Calculations with r2SCAN, carried out in GPAW 26.7.0, yielded the formation energies of the 17 crystals that contain germanium shown in the table. The mean atomic mass listed in the table is obtained from the formula alone.

| crystal | formation energy (eV/atom) | mean atomic mass (u) |
|---|---|---|
| Pt6Si2Ge (Fmmm) | −0.636 | 144.36 |
| Ba3GeSe4 (P4/mmm) | −1.679 | 100.06 |
| HfTaSi3Ge (Cm) | −0.346 | 86.05 |
| SiGeSn2 (C2/m) | 0.116 | 84.53 |
| CaZnGeSb2 (P-6m2) | −0.309 | 84.32 |
| Tl6SiGeF14 (Cmmm) | −2.476 | 72.41 |
| Zr3WSi5Ge3 (P2) | −0.381 | 67.99 |
| Si2GeSn (P3m1) | 0.132 | 61.88 |
| SiGe3 (P-4m2) | 0.013 | 61.49 |
| HfGe3Sn2S9 (Cmmm) | −0.179 | 61.49 |
| HfGeO4 (P312) | −2.534 | 52.52 |
| Ti3MoSi3Ge (Pmm2) | −0.397 | 49.55 |
| Si5Ge3SnC3 (P3m1) | 0.296 | 42.75 |
| GeC (wurtzite) | 0.322 | 42.32 |
| GeO2 (P6_222) | −1.642 | 34.88 |
| GeSiC2 (C2/m) | 0.515 | 31.18 |
| SiGeO4 (P321) | −2.288 | 27.45 |

No consistent connection is found here between formation energy and mean atomic mass. Crystals that contain oxygen, 3 in number, average −2.155 eV/atom in formation energy, while the remaining crystals average −0.358 eV/atom.